We look at 17 crystals of space group Immm in this table. The Drude plasma energy and density were calculated with PBE, using VASP 6.6.1. One known trend: PBE gives slightly larger volumes than measured. The densities it gives are then slightly too low.

```
crystal	Drude plasma energy (eV)	density (g/cm³)
Y2ScSb3	2.59	5.720
Ti3Be	2.64	4.195
YSc2Sb3	2.71	5.574
Zr2TiC3	3.23	6.059
ZrTiB4	3.97	5.314
Sc3S2N	4.66	3.756
Sc3SN2	4.66	3.969
La3Se2S	4.85	6.129
Zr2NbC3	5.07	6.954
Hf3C2N	5.70	12.946
LaY2S3	5.82	5.072
TaVB4	5.93	8.825
ZrNb2C3	5.95	7.345
TaNb2C3	7.06	9.803
Zr2NbN3	7.45	7.526
Sn3Sb2As	7.71	6.684
RhRu2	8.04	12.171
```

Compare the Drude plasma energy with the density. On the whole, a higher Drude plasma energy comes with a higher density. Take Sn3Sb2As and Hf3C2N. The Drude plasma energy of Sn3Sb2As is higher, 7.71 eV against 5.70 eV. But its density is lower, 6.684 g/cm³ against 12.946 g/cm³.